**Calculated band gaps of crystals that contain phosphorus**

For 9 crystals that contain phosphorus, the band gaps were determined by calculation. The method was PBE and the code was GPAW. The crystal structures had previously been relaxed with PBEsol. The mean atomic mass is not a calculated quantity but follows directly from the chemical formula.

```
crystal,structure,mean atomic mass (u),band gap (eV)
AlGa2P3,Cc,43.2,1.62
BP,wurtzite,20.9,1.11
In8AsP7,Fmm2,75.6,0.57
AlBP2,Pmn2_1,24.9,0.47
CdP4,P2_1/c,47.3,0.25
GaSb2AsP2,Imm2,75.0,0.00
GaIn3SbP3,Pm,78.6,0.00
In3As2P,P3m1,87.5,0.00
LiZn4Bi2P,P4/mmm,89.7,0.00
```

A larger band gap is, for the most part, accompanied by a lower mean atomic mass. One exception is In8AsP7 relative to CdP4. The band gap is 0.57 eV for In8AsP7 and 0.25 eV for CdP4, but the mean atomic mass of In8AsP7, 75.6 u, is higher than the 47.3 u of CdP4.